### Calculated density of states near the Fermi level, density, lattice parameter c and mean nearest-neighbour distance of crystals of space group R32 that contain molybdenum

Listed below are 6 crystals of space group R32 that contain molybdenum with their density of states near the Fermi level, density, lattice parameter c and mean nearest-neighbour distance. All values were computed with r2SCAN using VASP.

| crystal | DOS within 0.2 eV of the Fermi level (states/eV per atom) | density (g/cm³) | c (Å) | mean nearest-neighbour distance (Å) |
|---|---|---|---|---|
| Ta5Mo3 | 0.9 | 14.16 | 8.8856 | 2.6561 |
| Hf3Mo3Sn2 | 0.9 | 11.74 | 9.1160 | 2.7277 |
| Cr3Mo3Sn2 | 0.8 | 9.38 | 8.4943 | 2.5286 |
| Cr3Mo3Ge2 | 0.6 | 9.06 | 8.2309 | 2.4370 |
| Cr3Ga2Mo3 | 0.6 | 8.96 | 8.2333 | 2.4404 |
| Cr3Mo3Si2 | 0.6 | 7.99 | 8.1409 | 2.4077 |

Ordered by mean nearest-neighbour distance, the crystals fall in exactly the same sequence as when ordered by lattice parameter c. Down the group, the lattice parameter c rises at every step: Cr3Mo3Si2 8.1409 Å, Cr3Mo3Ge2 8.2309 Å, Cr3Mo3Sn2 8.4943 Å.